The mean nearest-neighbour distance and surface energy of 6 films with (001) faces appear in the table that follows. They come from calculations with PET-MAD-S 1.6, carried out in UPET 0.3.1.

| crystal | crystal structure | film | mean nearest-neighbour distance (Å) | surface energy (J/m²) |
|---|---|---|---|---|
| TiSi(001) | Pnma | 9.9 Å | 2.452 | 2.54 |
| MgCuAs(001) | P4/nmm | 12.5 Å | 2.611 | 0.72 |
| LaAs2(001) | P2_1/c | 10.2 Å | 2.660 | 0.99 |
| Ag2Pd(001) | Immm | 4.3 Å | 2.770 | 1.20 |
| SrTe2(001) | Pa-3 | 7.9 Å | 2.942 | 0.27 |
| BaCl2(001) | Pnma | 9.4 Å | 3.055 | 0.31 |

The surface energy and the mean nearest-neighbour distance broadly move in opposite directions: the crystals with a higher surface energy are, for the most part, those with a smaller mean nearest-neighbour distance. Compare Ag2Pd(001) with MgCuAs(001): Ag2Pd(001) has the higher surface energy, 1.20 J/m² as against 0.72 J/m², and yet its mean nearest-neighbour distance (2.770 Å) is larger than that of MgCuAs(001) (2.611 Å). At one end of the range of surface energies stands TiSi(001), with 2.54 J/m². At the other end is SrTe2(001), with 0.27 J/m².